## Computed effective electron mass and volume per atom for crystals that contain germanium

Listed below are the effective electron mass and volume per atom of 12 crystals that contain germanium. All values are calculated, with PBEsol as the method and GPAW as the program.

```
crystal     structure  electron mass (mₑ)  volume per atom (Å³)
GeSnO3           Amm2               0.360                13.243
Ca2TiGeN4         I-4               1.011                13.761
SiGeSn2O8          C2               0.464                15.684
Nb2Co2SiGe      P-4m2               0.231                14.715
In2CdGeP4       I-42m               0.061                23.706
K2GeAs2          Ibam               1.079                30.174
BeGeAs2         I-42d               0.299                19.712
Si2GeSn3N8         C2               0.211                12.304
SiGe2SnO8        Immm               0.252                 9.766
GePbTe2            Pm               0.159                30.648
ZrTiGe2O6      P4/mmm               0.279                12.442
Si3Ge2CN8          Pm               0.522                10.415
```

The data do not show any evident connection between the volume per atom and the effective electron mass. K2GeAs2 and GePbTe2 have nearly the same volume per atom (30.174 Å³ and 30.648 Å³) but clearly different values of effective electron mass (1.079 mₑ and 0.159 mₑ).